Notes on substitution energy and change in volume per atom in point defects in crystals that contain zinc

Below are 8 point defects in crystals that contain zinc with their substitution energy and change in volume per atom. All values were calculated in SevenNet 0.13.0 at the SevenNet-0 level.

```
crystal      crystal structure                                                               defect  substitution energy (eV)  change in volume (%)
Mg2Zn3S5                   R3m                                           Li-doped, cell of 40 atoms                     1.032                  -0.3
Zn2NiCu                   Pmmm  Fe-doped, −2.4% biaxial strain in the (010) plane, cell of 32 atoms                     0.755                   0.3
ZnO                  rock salt                                            F-doped, cell of 32 atoms                     0.295                   2.1
Zn2CdS3                     R3                                           Hg-doped, cell of 24 atoms                     1.520                   2.5
Mg2ZnCdS4                I-42m  Sb-doped, +1.2% biaxial strain in the (001) plane, cell of 32 atoms                     1.997                   2.6
Ca3Zn2Cu2P4              P-3m1                                           Sb-doped, cell of 33 atoms                     1.057                   2.8
InGaZnO4                   R3m                                           Pb-doped, cell of 28 atoms                     3.615                   4.8
Zn2BiSbO6                  R-3                                           Se-doped, cell of 30 atoms                     2.729                   4.8
```

Most crystals with a higher substitution energy have a larger change in volume per atom too, but the trend is not strict. The trend fails for Li-doped Mg2Zn3S5 and F-doped ZnO. Although the substitution energy of Li-doped Mg2Zn3S5 is higher (1.032 eV, against 0.295 eV), its change in volume per atom is smaller, at -0.3 % against 2.1 %. Averaged over the 3 crystals that contain oxygen, the substitution energy is 2.213 eV. The remaining crystals average 1.272 eV. Of all entries, Pb-doped InGaZnO4 shows the highest substitution energy (3.615 eV) and F-doped ZnO the lowest (0.295 eV).

All defects here are neutral, and their energies are for exchange of atoms with the pure elements.